**Formation energy and volume per atom of crystals that contain nitrogen**

The table below lists the formation energy and volume per atom of 14 crystals that contain nitrogen, all calculated with MACE-MPA-0 in MACE.

```
crystal,formation energy (eV/atom),volume per atom (Å³)
GaIn2BN4 (P3m1),0.04,12.3
TiVCo6N2 (Fm-3m),-0.11,10.4
WMo5N6 (C2/m),-0.36,9.9
HfMo5CN5 (P3m1),-0.42,10.4
YAl2GaN4 (Pmmm),-0.84,10.6
V5WN6 (C2/m),-0.85,9.1
NbVN2 (P-3m1),-0.91,9.9
VN (NiAs type),-0.97,8.9
ZrNb7N8 (Pmmm),-1.04,11.2
Sc2Al3B3N8 (Pm),-1.10,9.5
TiTaCN (R3m),-1.14,10.4
Hf2NbN3 (I4/mmm),-1.55,11.5
Ti4CN3 (Cmmm),-1.59,9.6
Zr2TiN3 (Immm),-1.70,11.5
```

The volume per atom and the formation energy do not seem to be connected in any clear way here.